Point defects in crystals that contain carbon: change in volume per atom, maximum gap near the Fermi level and distance to the site's neighbours

For each of 8 point defects in crystals that contain carbon, the table shows the change in volume per atom, maximum gap near the Fermi level and distance to the site's neighbours. These figures were computed with GFN1-xTB, using tblite 0.8.0.

```
crystal  crystal structure                                                                defect  change in volume (%)  max. gap near the Fermi level (eV)  mean distance to neighbours (Å)
SiC7                 P-43m                                             B-doped, cell of 32 atoms                   1.0                               3.753                            1.727
SiC                 P6_3mc                     6.25% N, −1.5% biaxial strain in the (0001) plane                   0.0                               2.020                            1.913
Si3SnC4               P3m1  Ga-doped, +1.5% biaxial strain in the (0001) plane, cell of 32 atoms                   0.0                               2.001                            2.047
Si5SnC6               P3m1                                            In-doped, cell of 48 atoms                   0.4                               1.865                            2.169
Si4SnC5                I-4                                             P-doped, cell of 40 atoms                   2.7                               1.864                            2.216
Si7SnC8                 Cm                                                              7.14% Bi                   2.2                               1.826                            2.178
Si2GeC3               P3m1                                            Ga-doped, cell of 24 atoms                   1.6                               1.231                            2.105
C                     R-3m                                                               12.5% B                  -1.1                               0.746                            1.499
```

At one end of the change in volume per atom column stands P-doped Si4SnC5 with 2.7 %. At the other end stands C with 12.5% B with -1.1 %. Where the distance to the site's neighbours is larger, the change in volume per atom is mostly larger too.

Ga-doped Si3SnC4 and B-doped SiC7 go against this. Although Ga-doped Si3SnC4 has the larger distance to the site's neighbours of the two (2.047 Å and 1.727 Å), its change in volume per atom of 0.0 % is smaller than the 1.0 % of B-doped SiC7. The distance to the site's neighbours alone does not settle the change in volume per atom. In-doped Si5SnC6 and Si7SnC8 with 7.14% Bi are close in distance to the site's neighbours (2.169 Å, 2.178 Å) yet differ clearly in change in volume per atom (0.4 %, 2.2 %).